Computed effective hole mass and minimum direct gap of crystals that contain arsenic

Calculations with VASP 6.6.1 at the revTPSS level supply the effective hole mass and minimum direct gap of the 6 crystals that contain arsenic assembled in the table. The structures had been optimised beforehand with PBE, a different method from that of the present calculations. The column of mean atomic masses derives from the formulas and not from the calculations.

```
crystal,structure,hole mass (mₑ),minimum direct gap (eV),mean atomic mass (u)
AlGaSbAs,R3m,0.1,0.456,73
Mg2SiSnAs4,C2,0.2,1.058,62
Al7Sb3As4,R3m,0.3,0.745,61
Al3As2P,P3m1,0.3,2.218,44
Al2AsP,R3m,0.3,2.228,40
Al5AsP4,I-4,0.3,1.972,33
```

The data suggest that the mean atomic mass is generally lower in crystals whose minimum direct gap is larger. One departure from the trend concerns Mg2SiSnAs4 and Al7Sb3As4. Although the minimum direct gap of Mg2SiSnAs4 is larger, at 1.058 eV compared with 0.745 eV, its mean atomic mass is higher, 62 u against 61 u. At one end of the range of minimum direct gaps stands Al2AsP with 2.228 eV, at the other AlGaSbAs with 0.456 eV.